Computed maximum atomic spin moment and mean nearest-neighbour distance across single layers that contain chlorine

Each of the 7 single layers that contain chlorine in the table was calculated with AM05 in SIESTA 5.4.2, and the columns give the resulting maximum atomic spin moment and mean nearest-neighbour distance.

| crystal | max. spin moment of an atom (μB) | mean nearest-neighbour distance (Å) |
|---|---|---|
| VClO | 1.9 | 2.086 |
| FeClO | 3.4 | 2.043 |
| FeCl2 | 3.5 | 2.442 |
| TiCl3 | 0.9 | 2.406 |
| CrCl3 | 3.0 | 2.330 |
| CoRuCl6 | 0.5 | 2.255 |
| TiCrCl6 | 3.2 | 2.370 |

The maximum atomic spin moment ranges from 0.5 μB for CoRuCl6 to 3.5 μB for FeCl2. Across the table, knowing the maximum atomic spin moment of a crystal says little about its mean nearest-neighbour distance.